Survey of elastic constant C33, Young's modulus and elastic constant C44 in crystals of space group I4/mmm

For this screening we calculated the elastic constant C33, Young's modulus and elastic constant C44 of 6 crystals of space group I4/mmm using PET-OMat-S as implemented in UPET, and the results are collected in the table.

| crystal | C33 (GPa) | Young's modulus (GPa) | C44 (GPa) |
|---|---|---|---|
| Ca2ZnP2 | 107 | 42.05 | 4.3 |
| CoIr2Si6 | 215 | 103.04 | 41.9 |
| SrVP2 | 137 | 109.78 | 48.5 |
| Ni2Cu2Ir | 210 | 186.98 | 103.8 |
| TaNb4N5 | 490 | 237.86 | 34.2 |
| Ta2NbC3 | 615 | 441.28 | 138.4 |

As a rule, though not without exceptions, a crystal with a higher Young's modulus in this table also has a higher elastic constant C44. An exception to this trend shows up with TaNb4N5 and SrVP2. Although TaNb4N5 has the higher Young's modulus of the two (237.86 GPa against 109.78 GPa), its elastic constant C44 is lower, at 34.2 GPa against 48.5 GPa. The elastic constant C44 spans from 4.3 GPa for Ca2ZnP2 up to 138.4 GPa for Ta2NbC3.